The table below lists the shear modulus, mean nearest-neighbour distance and Poisson's ratio of 15 crystals that contain tantalum. All values were calculated with r2SCAN in the unnamed plane-wave code.

| crystal | structure | shear modulus (GPa) | mean nearest-neighbour distance (Å) | Poisson's ratio |
|---|---|---|---|---|
| TiTaC2 | P4/mmm | 231.27 | 2.1951 | 0.1970 |
| HfTa2C3 | P-3m1 | 227.96 | 2.2488 | 0.2027 |
| TaMo3N4 | P-6m2 | 236.51 | 2.1709 | 0.2330 |
| TaNb3N4 | P-6m2 | 218.25 | 2.2060 | 0.2355 |
| TaNb2CN2 | P-6m2 | 201.75 | 2.2209 | 0.2383 |
| HfTaNb2N4 | P-6m2 | 200.62 | 2.2073 | 0.2423 |
| TaWMoP3 | P3m1 | 139.05 | 2.4693 | 0.2476 |
| TiTaAl2 | Pmmm | 80.07 | 2.8153 | 0.2653 |
| TaNi3 | I4/mmm | 102.96 | 2.5433 | 0.3145 |
| TaMo2 | P-3m1 | 100.41 | 2.7480 | 0.3231 |
| TiTaRu2 | P4/mmm | 91.15 | 2.6793 | 0.3376 |
| TaAg3Pt | Cm | 55.12 | 2.7325 | 0.3401 |
| Ta2SeSN2 | P4mm | 64.80 | 2.3233 | 0.3576 |
| TaPd | R-3m | 64.46 | 2.8458 | 0.3580 |
| TaNb6 | I4/mmm | 30.97 | 2.8584 | 0.4180 |

There is a tendency here: a higher shear modulus usually goes along with a smaller mean nearest-neighbour distance. Here is one case that does not fit: the shear modulus is 100.41 GPa for TaMo2 and 64.80 GPa for Ta2SeSN2, while the mean nearest-neighbour distance is 2.7480 Å for TaMo2 and 2.3233 Å for Ta2SeSN2, so TaMo2 has the larger mean nearest-neighbour distance of the two. The shear modulus is almost equal for Ta2SeSN2 (64.80 GPa) and TaPd (64.46 GPa). Their mean nearest-neighbour distance, however, differs clearly, with 2.3233 Å for Ta2SeSN2 and 2.8458 Å for TaPd.